**Comparison of films that contain zinc by band gap, electron affinity and ionisation energy**

We calculated the band gap, electron affinity and ionisation energy for 10 films that contain zinc using PBE0@PBE in GPAW, and the results are gathered in the table. Be aware that the structures were not relaxed with the same method. The relaxation was done earlier with PBEsol.

```
crystal            crystal structure                     film  band gap (eV)  electron affinity (eV)  ionisation energy (eV)
Mg2Zn2SeS3(11-20)               P3m1                    5.9 Å           4.48                   2.620                     7.1
ZnP2(001)                          –   14 Å, P at the surface           2.90                   2.975                     5.9
Zn2PI(11-20)                    P3m1                    4.0 Å           4.44                   2.377                     6.8
Zn3AsP5(001)                       –  14 Å, As at the surface           2.75                   2.829                     5.6
Zn2TeSe(110)                       –   8 Å, Te at the surface           3.28                   2.697                     6.0
Zn3CdO4(010)                      Cm                    6.6 Å           3.44                   4.344                     7.8
ZnSe(110)                zinc blende                    6.0 Å           3.62                   3.120                     6.7
CdZnS2(11-20)                   P3m1                    5.9 Å           4.08                   3.145                     7.2
MgZn2CdTe4(010)                   Cm                    8.8 Å           3.34                   2.895                     6.2
ZnCd2SeS2(100)                 I-4m2                    8.1 Å           3.19                   3.535                     6.7
```

By and large, the ionisation energy and the band gap rise together here: where the ionisation energy is higher, the band gap is usually larger too. Zn3CdO4(010) runs against this trend. Its ionisation energy is higher than that of Zn2PI(11-20) (7.8 eV against 6.8 eV), yet its band gap is smaller (3.44 eV against 4.44 eV). The band gap spans a range from 2.75 eV for Zn3AsP5(001) up to 4.48 eV for Mg2Zn2SeS3(11-20), which mark the smallest and largest values in the set.